**Crystals of space group P6/mmm that contain silicon: formation energy and lattice parameter a**

Below are 14 crystals of space group P6/mmm that contain silicon. We calculated their formation energy and lattice parameter a with PBEsol, using the unnamed plane-wave code. The mean atomic mass does not come from the calculations. You can get it from the formula alone.

```
crystal	mean atomic mass (u)	formation energy (eV/atom)	a (Å)
LaRh3Si2	83.97	-1.06	5.5687
LaIr3Si2	128.62	-0.95	5.5921
LuRu3Si2	89.06	-0.63	5.4415
Co6MoSi6	47.54	-0.57	4.7765
Ni6MoSi6	47.43	-0.56	4.8152
MgCo6Si6	42.03	-0.56	4.8456
CoSi	43.51	-0.53	4.7788
Pd6MoSi6	69.46	-0.34	5.3250
Ru6MoSi6	66.99	-0.29	5.2927
HfSi2	78.22	-0.24	4.0288
LaPrZn6Si4	65.37	-0.20	5.4598
NbSi2	49.69	-0.18	4.3622
TaSi2	79.04	-0.08	4.3597
Si2Sn	58.29	0.35	4.1729
```

HfSi2 has the smallest lattice parameter a of all entries. LaIr3Si2 has the largest lattice parameter a. Compare the lattice parameter a and formation energy columns. Mostly, where the lattice parameter a is larger, the formation energy is lower. Not all crystals follow it. LaPrZn6Si4 has a larger lattice parameter a than Co6MoSi6, 5.4598 Å versus 4.7765 Å. Its formation energy, however, is higher: -0.20 eV/atom versus -0.57 eV/atom. Split the table into two groups. The 3 crystals that contain lanthanum have a mean lattice parameter a of 5.5402 Å. The rest have a mean of 4.7454 Å.